The table below lists the change in volume per atom and distance to the site's neighbours of 12 point defects in crystals that contain arsenic. All values were calculated with PBEsol in Quantum ESPRESSO.

| crystal | crystal structure | defect | change in volume (%) | mean distance to neighbours (Å) |
|---|---|---|---|---|
| AlGaAsN | P3m1 | 25% Zn | -2.261 | 1.9545 |
| Al2Ga2AsN3 | Pm | 16.7% C | -0.057 | 1.9892 |
| B4SbAs3 | Cm | 16.7% Si | -1.010 | 2.0370 |
| Al2Ga3As4P | R3m | 25% S | -0.578 | 2.3836 |
| CrAsBr | R3m | 25% Si | -0.333 | 2.4081 |
| BaRu2As2 | I4/mmm | 25% Cr | 0.085 | 2.4299 |
| In2B2AsP3 | Pm | 12.5% Cd | -1.193 | 2.4642 |
| Rh2As | antifluorite | 12.5% Sb | 2.075 | 2.5556 |
| Ga2In4As3P3 | P3m1 | 16.7% Se | 2.190 | 2.5772 |
| InAs | I-4m2 | 12.5% Cd, −1.5% biaxial strain in the (001) plane | -0.425 | 2.5937 |
| In2AsP | Cm | 25% Se, −1.5% biaxial strain in the (10-10) plane | 2.701 | 2.7101 |
| In5As3P2 | R3m | Se-doped, cell of 30 atoms | 1.563 | 2.7459 |

Looking at the change in volume per atom, the two ends of the range are In2AsP with 25% Se with 2.701 % and AlGaAsN with 25% Zn with -2.261 %. On the whole, the distance to the site's neighbours tends to be larger where the change in volume per atom is larger. Al2Ga2AsN3 with 16.7% C departs from this tendency: its change in volume per atom is larger than that of In2B2AsP3 with 12.5% Cd (-0.057 % against -1.193 %), yet its distance to the site's neighbours is smaller (1.9892 Å against 2.4642 Å). The 3 crystals that contain aluminium have a mean change in volume per atom of -0.965 %, while the others have a mean change in volume per atom of 0.628 %.